Calculated longitudinal speed of sound, formation energy, Poisson's ratio and elastic constant C11 of crystals that contain silicon

The table lists 7 crystals that contain silicon with their longitudinal speed of sound, formation energy, Poisson's ratio and elastic constant C11. All values were calculated with MACE-MPA-0 in MACE.

```json
[
  {"crystal": "Si3Sn5", "structure": "P-43m", "longitudinal speed of sound (km/s)": 4.20, "formation energy (eV/atom)": 0.1425, "Poisson's ratio": 0.349, "C11 (GPa)": 78},
  {"crystal": "Hf2NbSiC4", "structure": "P3m1", "longitudinal speed of sound (km/s)": 5.02, "formation energy (eV/atom)": -0.0948, "Poisson's ratio": 0.373, "C11 (GPa)": 187},
  {"crystal": "SiGe7", "structure": "P-43m", "longitudinal speed of sound (km/s)": 5.22, "formation energy (eV/atom)": 0.0039, "Poisson's ratio": 0.259, "C11 (GPa)": 116},
  {"crystal": "TaSiC2", "structure": "R3m", "longitudinal speed of sound (km/s)": 5.52, "formation energy (eV/atom)": 0.0480, "Poisson's ratio": 0.352, "C11 (GPa)": 266},
  {"crystal": "YMn6Si4Ge2", "structure": "P6/mmm", "longitudinal speed of sound (km/s)": 6.03, "formation energy (eV/atom)": -0.3989, "Poisson's ratio": 0.220, "C11 (GPa)": 209},
  {"crystal": "Ni2Si5", "structure": "P4/mmm", "longitudinal speed of sound (km/s)": 6.66, "formation energy (eV/atom)": -0.1308, "Poisson's ratio": 0.314, "C11 (GPa)": 164},
  {"crystal": "MnAlCoSi", "structure": "F-43m", "longitudinal speed of sound (km/s)": 7.05, "formation energy (eV/atom)": -0.4465, "Poisson's ratio": 0.279, "C11 (GPa)": 280}
]
```

Among these crystals, the formation energy is highest for Si3Sn5 (0.1425 eV/atom). It is lowest for MnAlCoSi (−0.4465 eV/atom). Crystals with a higher formation energy mostly have a lower longitudinal speed of sound. This is a tendency, and exceptions occur. TaSiC2 and Hf2NbSiC4 form an exception. The formation energy of TaSiC2 is 0.0480 eV/atom, against −0.0948 eV/atom for Hf2NbSiC4. The longitudinal speed of sound of TaSiC2 is 5.52 km/s, which is higher than the 5.02 km/s of Hf2NbSiC4.